**Comparing formation energies across crystals that contain silicon**

Here we look at 21 crystals that contain silicon. Their formation energies were calculated with PBEsol, using GPAW 26.7.0, and are given in the table. The mean atomic mass column is simply worked out from each formula.

```
crystal	structure	mean atomic mass (u)	formation energy (eV/atom)
Si5Ge6Sn	Cm	57.91	0.0445
TiSi	Pnma	37.98	-0.8452
Co2NiPtSi2Ge2	I4mm	71.63	-0.3535
CoNiSiGe	P2_1/m	54.59	-0.4637
Ti2SiGe	Pmma	49.11	-0.4322
Y3Si2Br	P-3m1	67.13	-0.9826
NiPtSi4	R-3m	61.02	-0.4312
Pt2W3Si4	C2/m	117.11	-0.1281
SiGe	C2/m	50.36	0.0162
Li4SiSnAs4	Amm2	47.42	-0.1043
Zr2SiPb	Pmn2_1	104.43	-0.4958
Nb3Ir4WSi4	Pm	111.98	-0.7715
Pd8Si7Ge	Pm	70.04	-0.5954
HfSi5Ge6	P-4m2	62.89	0.1611
Nb4SiC3	P6_3/mmc	54.47	-0.6553
VCrSi2	P2_1	39.78	-0.4363
RuMo3Si8	Cmmm	51.13	-0.2366
Si8GeC7	Pm	23.84	-0.0032
TaV2SiC2	P3m1	55.82	-0.5586
CoNiSi2Ge2	R3m	53.18	-0.3672
SiSn	Pmm2	73.40	0.1442
```

For these crystals, the formation energy does not follow the mean atomic mass in any obvious way. For the 3 crystals in the table that contain tin, the mean formation energy comes to 0.0281 eV/atom. For all the others it is −0.4211 eV/atom. Looking at the formation energy, the two ends are HfSi5Ge6 (0.1611 eV/atom) and Y3Si2Br (−0.9826 eV/atom).